The table lists 10 crystals of four elements. For each, it gives the bulk modulus, shear modulus, elastic constant C11 and Poisson's ratio. All values were calculated with PBEsol in the unnamed plane-wave code.

```
crystal      structure  bulk modulus (GPa)  shear modulus (GPa)  C11 (GPa)  Poisson's ratio
KBaTa2O6         Fm-3m               200.7                115.2        412           0.2591
ZrVWC2             R3m               243.5                140.9        441           0.2574
Cu2HgSiS4        I-42m                85.1                 30.4        113           0.3402
TaWMoP3           P3m1               235.7                139.5        345           0.2541
CaCdBiF         P4/nmm                46.8                 18.6         89           0.3245
Mg2GaAgTe4       I-42m                41.6                 13.8         53           0.3510
Ba2ZrTiO6       P4/mmm               168.9                105.3        319           0.2418
Zn3Hg2SeS4         R3m                66.3                 23.4         95           0.3422
Zn3CdSeS3         P3m1                69.2                 27.2        106           0.3264
Zn3HgTe2Se2       P3m1                51.6                 20.1         77           0.3273
```

ZrVWC2 has the highest bulk modulus in the table, at 243.5 GPa. Mg2GaAgTe4 has the lowest, at 41.6 GPa. Sort the crystals by shear modulus. Then sort them by bulk modulus. The two orders are the same, with no exception. Averages help here. The 3 crystals that contain selenium reach a mean bulk modulus of 62.4 GPa. The rest give a mean of 146.0 GPa. A calculated result says nothing about synthesis. Some of these crystals have only been predicted.